Calculated values of transverse speed of sound, longitudinal speed of sound and estimated Vickers hardness for 13 crystals that contain phosphorus are given below. All runs used PET-MAD-S 1.6+D3(BJ) in UPET.

```
crystal        structure  transverse speed of sound (km/s)  longitudinal speed of sound (km/s)  estimated Vickers hardness (GPa)
Ga6In6Sb9As2P         P1                             2.186                                3.92                                 4
In4SbAsP2           Pmm2                             2.195                                4.17                                 4
Ga2In2Sb3P            C2                             2.252                                4.02                                 4
AlInAsP             P3m1                             2.778                                5.12                                 5
AlGa3In2As3P3         P1                             2.858                                5.05                                 6
GaInP2             P-4m2                             2.946                                5.28                                 6
Al4In3As2P5           Cm                             3.105                                5.58                                 6
Al3SbAsP            Imm2                             3.205                                5.66                                 6
Al5SbAs3P           Imm2                             3.229                                5.70                                 6
Al4AsP3               Pm                             4.110                                7.20                                 7
GaBP2                R3m                             4.654                                7.68                                12
Al2PN             Pmc2_1                             5.110                                9.11                                11
B2PN              Pmc2_1                             7.985                               12.47                                31
```

The table showed a tendency for the longitudinal speed of sound to be higher in crystals whose transverse speed of sound was higher. Ga2In2Sb3P and In4SbAsP2 were one exception. Although Ga2In2Sb3P had the higher transverse speed of sound (2.252 km/s, against 2.195 km/s for In4SbAsP2), its longitudinal speed of sound of 4.02 km/s was lower than the 4.17 km/s of In4SbAsP2. The mean transverse speed of sound was 2.617 km/s among the 7 crystals that contain indium and 4.716 km/s among the rest.